**Computed work function and density of states near the Fermi level for films that contain palladium**

We tabulate the work function and density of states near the Fermi level for 9 films that contain palladium. Every entry was calculated. The method is optB88-vdW, and the program is SIESTA 5.4.2. All structures had been relaxed with PBEsol before this step.

| crystal | crystal structure | film | work function (eV) | DOS within 0.2 eV of the Fermi level (states/eV per atom) |
|---|---|---|---|---|
| PdPtSi(100) | C2/m | 13.1 Å | 4.84 | 0.301 |
| PdTe2(10-10) | CdI2 type | 10.5 Å | 4.85 | 0.304 |
| AlPd(110) | CsCl type | 6.5 Å | 4.64 | 0.401 |
| PdPtSiGe(100) | Pmn2_1 | 3.6 Å | 4.93 | 0.548 |
| TiPdSi2(010) | Pmc2_1 | 14.3 Å | 4.68 | 0.583 |
| MnFeNiPd(110) | P4mm | 3.8 Å | 4.52 | 0.879 |
| Fe2CoPd(001) | Cmcm | 8.1 Å | 4.64 | 0.880 |
| CoPd(110) | Pmmm | 4.2 Å | 5.18 | 0.956 |
| CoPdGe(100) | P4/nmm | 5.4 Å | 4.67 | 1.041 |

Of all crystals here, CoPdGe(100) has the highest density of states near the Fermi level. Its value is 1.041 states/eV per atom. The lowest density of states near the Fermi level is that of PdPtSi(100), at 0.301 states/eV per atom. No clear link between the work function and the density of states near the Fermi level appears in this table. The work function hardly differs between TiPdSi2(010) and CoPdGe(100). It is 4.68 eV and 4.67 eV. The density of states near the Fermi level is clearly different, at 0.583 states/eV per atom and 1.041 states/eV per atom.